Mean nearest-neighbour distance and minimum optical phonon frequency of crystals of 5 elements

The table lists the mean nearest-neighbour distance and minimum optical phonon frequency of 8 crystals of 5 elements, as calculated with LDA in VASP 6.6.1.

```
crystal        structure  mean nearest-neighbour distance (Å)  min. optical phonon at Γ (cm⁻¹)
ScAlGaInO6            R3                                1.949                            154.8
Ca2ZrTiS2O4         I4mm                                2.100                            151.2
BaSrHfTiO6          Pmm2                                2.098                             70.9
ZrTiPb2S2O4         I4mm                                2.151                             68.7
ZrTiSn2S2O4         I4mm                                2.129                             66.5
KPbIBrCl            Pmmm                                3.093                            −73.3
LiLaTi4Pb2O12     I4/mmm                                2.078                           −194.0
Ca2LiLaTi4O12     I4/mmm                                2.057                           −198.8
```

For these crystals, the mean nearest-neighbour distance cannot be judged from the minimum optical phonon frequency, as no clear trend is seen. A mean minimum optical phonon frequency of 95.5 cm⁻¹ is found for the 3 crystals that contain zirconium, compared with −48.1 cm⁻¹ for the remainder. Where a phonon frequency is shown as negative, an imaginary frequency is meant. A structure with an imaginary frequency is not stable in the form in which it was calculated.